In this exercise we examine 12 crystals that contain gallium. The table reports their bulk modulus, longitudinal speed of sound, Fermi velocity and Poisson's ratio, each calculated with PBEsol as implemented in VASP 6.6.1.

| crystal | structure | bulk modulus (GPa) | longitudinal speed of sound (km/s) | mean Fermi velocity (×10⁵ m/s) | Poisson's ratio |
|---|---|---|---|---|---|
| MgGaIn2 | I-4m2 | 47.96 | 3.16 | 12.55 | 0.41 |
| GaInPt | half-Heusler | 115.20 | 3.69 | 10.73 | 0.40 |
| GaRu3 | Cu3Au type | 268.93 | 5.48 | 2.78 | 0.40 |
| GaAuAsP | Pmm2 | 81.91 | 3.93 | 6.92 | 0.38 |
| MgZrGaRu | F-43m | 131.56 | 5.11 | 4.43 | 0.36 |
| Mn3Ga | Fm-3m | 224.46 | 6.26 | 1.52 | 0.33 |
| GaInBi2 | P-4m2 | 38.65 | 2.89 | 6.30 | 0.32 |
| Na2GaIn | F-43m | 27.64 | 3.26 | 7.62 | 0.29 |
| AlGaRu2 | P4/mmm | 225.52 | 6.33 | 4.55 | 0.29 |
| LiGa2Ni | Heusler | 103.57 | 5.04 | 9.72 | 0.28 |
| TiGa | P4/mmm | 128.33 | 5.95 | 4.26 | 0.26 |
| Hf2GaC | R-3m | 149.42 | 4.93 | 6.13 | 0.23 |

Among these crystals, MgGaIn2 has the highest Fermi velocity and Mn3Ga the lowest. The Fermi velocity and the longitudinal speed of sound tend to move in opposite directions: where the Fermi velocity is higher, the longitudinal speed of sound is mostly lower.

One exception is GaInPt. Its Fermi velocity of 10.73 ×10⁵ m/s exceeds the 6.30 ×10⁵ m/s of GaInBi2, while its longitudinal speed of sound, at 3.69 km/s, is higher than that of GaInBi2, at 2.89 km/s. The 4 crystals that contain indium have a mean Fermi velocity of 9.30 ×10⁵ m/s, the others one of 5.04 ×10⁵ m/s.